We calculated the mean nearest-neighbour distance, density of states near the Fermi level and elastic constant C44 of 12 crystals of the Cu3Au type using PBE as implemented in VASP. The table below collects the values.

```
crystal  mean nearest-neighbour distance (Å)  DOS within 0.2 eV of the Fermi level (states/eV per atom)  C44 (GPa)
YPb3                                   3.464                                                      0.621       18.2
Li3Cu                                  2.784                                                      0.375       20.0
NbCd3                                  3.049                                                      0.448       62.0
Cd3Mo                                  3.005                                                      0.525       64.7
Ni3Sb                                  2.642                                                      0.923       66.3
AlMo3                                  2.803                                                      0.802       78.3
Zn3Mo                                  2.735                                                      0.258       93.7
GaPt3                                  2.787                                                      0.685       94.7
ScPt3                                  2.833                                                      0.712      115.1
NbCo3                                  2.567                                                      1.031      161.0
TaRu3                                  2.756                                                      1.150      172.5
PtRu3                                  2.717                                                      1.054      226.9
```

Broadly, the crystals with the higher densities of states near the Fermi level were also those with the higher elastic constants C44. One exception was YPb3 compared with Zn3Mo. Its density of states near the Fermi level was higher, at 0.621 states/eV per atom versus 0.258 states/eV per atom, but its elastic constant C44, at 18.2 GPa, was lower than the 93.7 GPa of Zn3Mo. For the 3 crystals that contain platinum, the average elastic constant C44 was 145.6 GPa. The remaining crystals averaged 81.9 GPa.